Calculated values of the net spin moment per atom, surface energy and work function are reported here for 9 films that contain cerium. All calculations were carried out in VASP at the PBE level.

```
crystal          crystal structure    film  net moment per atom (μB)  surface energy (J/m²)  work function (eV)
CeAsS(100)                  P4/nmm   3.9 Å                      0.23                  0.630                4.32
Ce2BiO2(101)                I4/mmm   7.7 Å                      0.25                  0.801                2.25
CePdBi(110)           half-Heusler  12.1 Å                      0.33                  0.915                3.30
CeAl2Ga2(100)               I4/mmm   4.2 Å                      0.22                  1.019                4.15
LaCeAl2Si2(010)               Imm2   4.3 Å                      0.24                  1.167                3.06
CePtSi2(001)                  Cmcm   4.2 Å                      0.23                  1.313                4.10
CeRuPO(100)                 P4/nmm   4.0 Å                      0.17                  1.371                4.09
CeCu2SiGe(100)                I4mm   4.1 Å                      0.18                  1.391                3.87
CeB6(111)                    Pm-3m   4.8 Å                      0.10                  1.647                3.94
```

Crystals with a higher surface energy tend to have a smaller net spin moment per atom. An exception is found in CePdBi(110) and CeAsS(100): the surface energy of CePdBi(110) is higher (0.915 J/m² against 0.630 J/m²), yet its net spin moment per atom is larger (0.33 μB against 0.23 μB).